Table of minimum direct gap, mean nearest-neighbour distance and density for crystals that contain oxygen

This table gives the minimum direct gap, mean nearest-neighbour distance and density of 12 crystals that contain oxygen. The values are results of calculations with BLYP in Quantum ESPRESSO. The mean atomic mass depends only on the formula. It is therefore not an outcome of the calculations.

| crystal | minimum direct gap (eV) | mean nearest-neighbour distance (Å) | density (g/cm³) | mean atomic mass (u) |
|---|---|---|---|---|
| SiO2 (P6_322) | 5.426 | 1.6271 | 2.0 | 20 |
| Al2O3 (R-3c) | 5.776 | 1.8869 | 3.8 | 20 |
| YAl3O6 (R3) | 4.967 | 1.9319 | 4.3 | 27 |
| ZrSiO4 (Cmmm) | 1.482 | 1.8820 | 4.7 | 31 |
| TiGeO4 (Cmmm) | 1.171 | 1.9447 | 4.8 | 31 |
| SiGeO4 (Cmmm) | 2.410 | 1.8392 | 5.0 | 27 |
| ScGaCu2O4 (P-3m1) | 1.262 | 1.9298 | 5.0 | 38 |
| AlGaCu2O4 (P-3m1) | 1.887 | 1.9205 | 5.3 | 36 |
| LaOF (P4/nmm) | 4.535 | 2.5105 | 5.7 | 58 |
| LaOF (R-3m) | 4.193 | 2.4966 | 5.8 | 58 |
| LaOF (half-Heusler) | 4.644 | 2.5257 | 5.8 | 58 |
| GaInCu2O4 (P-3m1) | 0.790 | 1.9442 | 5.9 | 47 |

- At the top of the range lies GaInCu2O4, with a density of 5.9 g/cm³. At the bottom lies SiO2, with 2.0 g/cm³.
- The density and the mean atomic mass tend to rise together. Where the density is higher, the mean atomic mass is mostly higher too.
- Not every pair follows this. SiGeO4 has a density of 5.0 g/cm³, and ZrSiO4 one of 4.7 g/cm³. The mean atomic mass of SiGeO4 is lower, however, at 27 u compared with 31 u.
- The atoms of ZrSiO4 are heavier than those of SiGeO4. Even so, ZrSiO4 is less dense. Each atom takes up more room, with 10.815 Å³ against 9.132 Å³. This fully accounts for the difference.
- The 3 crystals that contain silicon have a mean density of 3.9 g/cm³. For the others, the mean is 5.2 g/cm³.